I ran WC calculations in SIESTA on 9 crystals of space group C2, and the table below collects their band gaps. All calculations start from structures relaxed with PBEsol. The mean atomic mass needs no calculation. It is fixed by the formula. Caveat: calculations of this kind say nothing about whether all of these crystals can be made, and some have only been described on paper.

| crystal | band gap (eV) | mean atomic mass (u) |
|---|---|---|
| Ta3Si5Ge | 0.00 | 84 |
| CuAg3Hg2Sn2Te8 | 0.00 | 128 |
| CuAgHgSnTe4 | 0.00 | 125 |
| YSc2AlN4 | 0.26 | 33 |
| Sn2Se3S | 1.16 | 84 |
| Ge2Se3S | 1.53 | 69 |
| Si3Ge2SnN8 | 2.30 | 33 |
| Si2Se3S | 2.38 | 54 |
| Si3Ge3N8 | 2.92 | 30 |

Down the group, the band gap drops step by step: Si2Se3S 2.38 eV, Ge2Se3S 1.53 eV, Sn2Se3S 1.16 eV. Where the band gap is larger, the mean atomic mass is usually lower. Compare Ge2Se3S with YSc2AlN4: Ge2Se3S has the larger band gap (1.53 eV versus 0.26 eV), but a mean atomic mass (69 u) that is higher than that of YSc2AlN4 (33 u). The crystals that contain silicon, 4 in number, average 1.90 eV in band gap, while the rest average 0.59 eV.